This table holds volume per atom and lattice parameter c of 7 crystals with the wurtzite structure that contain sulfur, all worked out by calculation in UPET 0.3.1 with PET-OMAD-S.

```
crystal,volume per atom (Å³),c (Å)
LuS,25.043,7.27
HgS,25.317,6.78
CdS,24.753,6.72
MgS,22.536,6.41
ZnS,19.227,6.21
CuS,16.834,6.08
BeS,14.199,5.63
```

On the whole, the lattice parameter c is larger where the volume per atom is larger. HgS and LuS are an exception. The volume per atom of HgS, 25.317 Å³, exceeds that of LuS, 25.043 Å³, yet the lattice parameter c of HgS is smaller: 6.78 Å against 7.27 Å.